The table contains 11 germanium-doped crystals together with their substitution energy, distance to the site's neighbours and change in volume per atom, which were calculated with SevenNet-0 in SevenNet 0.13.0.

```
crystal    crystal structure                      defect  substitution energy (eV)  mean distance to neighbours (Å)  change in volume (%)
Ta2Si                 I4/mcm  Ge-doped, cell of 24 atoms                     0.761                             2.66                  0.62
LaRu2Si2              I4/mmm  Ge-doped, cell of 25 atoms                     0.401                             2.51                  0.72
ZrHfSi2O8              I-4m2  Ge-doped, cell of 36 atoms                     3.764                             1.74                  1.34
CaAlSi                 P-6m2  Ge-doped, cell of 24 atoms                    −0.229                             2.47                  0.45
In2CuS4               spinel  Ge-doped, cell of 28 atoms                     0.368                             2.46                 −1.73
In2SnTe                I-42d  Ge-doped, cell of 32 atoms                     0.011                             2.67                 −0.83
Ga2AsP                    C2  Ge-doped, cell of 36 atoms                     0.956                             2.45                  0.74
ZnSiP2                   R3m  Ge-doped, cell of 28 atoms                     0.790                             2.43                 −2.04
GaAlAs2                   Cm  Ge-doped, cell of 36 atoms                     0.767                             2.51                  0.20
Si3N4                  I-43d  Ge-doped, cell of 28 atoms                     6.769                             2.23                  6.65
TiAl                  P4/mmm  Ge-doped, cell of 32 atoms                    −0.479                             2.80                 −0.30
```

Ge-doped Si3N4 had the highest substitution energy of all the crystals, 6.769 eV, whereas the substitution energy of Ge-doped TiAl was the lowest, −0.479 eV. Crystals with a higher substitution energy tended to have a smaller distance to the site's neighbours. Ge-doped Ta2Si and Ge-doped CaAlSi went against this. With 0.761 eV, Ge-doped Ta2Si had a higher substitution energy than Ge-doped CaAlSi, which had −0.229 eV. Even so, the distance to the site's neighbours of Ge-doped Ta2Si, 2.66 Å, was larger than that of Ge-doped CaAlSi, 2.47 Å. A second departure from the tendency appeared for Ge-doped GaAlAs2 against Ge-doped In2CuS4. The higher substitution energy belonged to Ge-doped GaAlAs2 (0.767 eV, compared with 0.368 eV for Ge-doped In2CuS4), but the distance to the site's neighbours we calculated for Ge-doped GaAlAs2 (2.51 Å) is larger than that for Ge-doped In2CuS4 (2.46 Å). All defects were treated as neutral. Their energies referred to atoms exchanged with the pure elements.